**Calculated ionisation energy and minimum direct gap of films with (11-20) faces**

Listed: ionisation energy and minimum direct gap of 8 films with (11-20) faces. All values were calculated with HSE06@PBE in GPAW. The crystal structures had been relaxed beforehand with PBEsol.

| crystal | crystal structure | film | ionisation energy (eV) | minimum direct gap (eV) |
|---|---|---|---|---|
| SiGe(11-20) | wurtzite | 7.8 Å, H-capped | 5.140 | 2.803 |
| NaBiSe2(11-20) | R3m | 7.4 Å | 5.587 | 2.159 |
| GaAlN2(11-20) | – | 8 Å, Ga at the surface | 6.590 | 3.427 |
| InAlN2(11-20) | R3m | 5.0 Å | 5.772 | 1.708 |
| ZnCdTe2(11-20) | R3m | 4.4 Å | 5.842 | 2.906 |
| Al2AsP(11-20) | R3m | 13.8 Å | 5.896 | 1.970 |
| ZnGeO3(11-20) | R-3 | 5.0 Å | 8.457 | 3.768 |
| KMgAs(11-20) | P6_3mc | 6.7 Å | 4.188 | 1.346 |

Crystals with a larger minimum direct gap mostly have a higher ionisation energy as well. Against the tendency, the ionisation energy of SiGe(11-20) is lower than that of InAlN2(11-20) (5.140 eV against 5.772 eV), although SiGe(11-20) has the larger minimum direct gap (2.803 eV against 1.708 eV). The minimum direct gap ranges from 1.346 eV for KMgAs(11-20) to 3.768 eV for ZnGeO3(11-20).